# Crystals that contain copper: elastic constant C13, mean nearest-neighbour distance and shear modulus

We report here the elastic constant C13, mean nearest-neighbour distance and shear modulus of 18 crystals that contain copper. Each value comes from a MACE-MPA-0 calculation run in MACE.

| crystal | C13 (GPa) | mean nearest-neighbour distance (Å) | shear modulus (GPa) |
|---|---|---|---|
| Cu3AuSn4 (P-3m1) | 48.90 | 2.65 | 22.0 |
| In4CuPd (I422) | 49.07 | 2.82 | 21.2 |
| Cu2SeS (P3m1) | 49.93 | 2.30 | 16.9 |
| Al2GaCu2 (P3m1) | 54.66 | 2.47 | 35.0 |
| Sc2CuAgS4 (I-4) | 57.16 | 2.41 | 10.2 |
| BaYCuRuO5 (P4mm) | 59.79 | 2.12 | 45.4 |
| AlCu2Ag (R3m) | 65.98 | 2.60 | 36.1 |
| Cu6PbSb (P4/mmm) | 75.52 | 2.75 | 23.6 |
| Cu2Si (P-62m) | 80.49 | 2.50 | 32.0 |
| Hf2AlCuO6 (R3) | 97.60 | 1.99 | 67.7 |
| NiCu2Ag (P4/mmm) | 116.94 | 2.64 | 48.0 |
| Cu5W (P6_322) | 119.17 | 2.59 | 50.9 |
| NiCu3Ir2 (P-3m1) | 119.68 | 2.57 | 82.1 |
| Cu9Pt2Rh (P4/mmm) | 131.55 | 2.63 | 56.1 |
| CuIr (P-3m1) | 140.80 | 2.62 | 92.0 |
| Co3Cu (P4/mmm) | 143.11 | 2.48 | 85.9 |
| AlCo6Cu (P4/mmm) | 148.99 | 2.50 | 69.3 |
| TiCuRuW (P4mm) | 157.39 | 2.59 | 69.1 |

When the crystals are compared pairwise, the one with the higher shear modulus mostly has the higher elastic constant C13 too. Not every pair follows the rule. For Cu3AuSn4 the shear modulus is 22.0 GPa and for Sc2CuAgS4 it is 10.2 GPa, yet the elastic constant C13 of Cu3AuSn4 (48.90 GPa) is lower than that of Sc2CuAgS4 (57.16 GPa). At the upper end of the shear modulus column stands CuIr with 92.0 GPa. At the lower end stands Sc2CuAgS4 with 10.2 GPa.